The table below lists the mean nearest-neighbour distance and work function of 9 films with (11-20) faces, as they were calculated with PBE in GPAW.

```
crystal             crystal structure                     film  mean nearest-neighbour distance (Å)  work function (eV)
ZrHf(11-20)                         –  10 Å, Hf at the surface                               3.0439                3.14
ScTaPd2Sn2(11-20)                 R3m                    6.7 Å                               2.6759                4.29
Pb2PF(11-20)                     R-3m                    6.2 Å                               2.6424                4.23
TiCu(11-20)                   WC type                    6.8 Å                               2.6085                3.56
RuMo(11-20)                   WC type                    8.3 Å                               2.5937                4.15
FePd(11-20)                      R-3m                    6.8 Å                               2.5829                4.40
Ta5Nb5Si3C2(11-20)                  –    8 Å, C at the surface                               2.2599                4.12
NaCoO2(11-20)                P6_3/mmc                    4.4 Å                               1.9500                3.33
MgB2(11-20)                    P6/mmm                    4.6 Å                               1.9143                4.29
```

Of all the crystals listed, ZrHf(11-20) had the largest mean nearest-neighbour distance and MgB2(11-20) the smallest. Across these crystals, the mean nearest-neighbour distance did not follow the work function in any recognisable way.